Results for maximum gap near the Fermi level, distance to the site's neighbours and change in volume per atom of point defects in crystals that contain tin

Calculated values of the maximum gap near the Fermi level, distance to the site's neighbours and change in volume per atom are given below for 7 point defects in crystals that contain tin. They were obtained with PBE, using VASP 6.6.1.

| crystal | crystal structure | defect | max. gap near the Fermi level (eV) | mean distance to neighbours (Å) | change in volume (%) |
|---|---|---|---|---|---|
| Mg2GeSnO6 | R3 | Bi-doped, cell of 40 atoms | 1.4 | 2.2452 | 1.42 |
| SiSn3O8 | R-3 | F-doped, cell of 24 atoms | 0.2 | 2.2350 | 7.01 |
| SrSnO3 | cubic perovskite | Hf-doped, cell of 40 atoms | 1.7 | 2.0615 | 0.21 |
| ZnSnO3 | R-3 | Sb-doped, cell of 40 atoms | 1.1 | 2.0526 | 1.01 |
| HfSn3O8 | P2/m | Ga-doped, cell of 24 atoms | 1.6 | 2.0281 | -1.52 |
| GeSn3O8 | Pmmm | Al-doped, cell of 24 atoms | 1.0 | 1.9765 | -2.90 |
| SiGeSn4N8 | Pm | 25% Al | 1.1 | 1.9028 | -5.11 |

Crystals with a larger distance to the site's neighbours tend to have a larger change in volume per atom as well. An exception is provided by Bi-doped Mg2GeSnO6 and F-doped SiSn3O8. The distance to the site's neighbours is larger for Bi-doped Mg2GeSnO6, at 2.2452 Å compared with 2.2350 Å, yet the change in volume per atom of Bi-doped Mg2GeSnO6 is smaller, at 1.42 % compared with 7.01 %. When the 3 crystals that contain germanium are taken separately, their changes in volume per atom average -2.20 %. The other crystals average 1.68 %.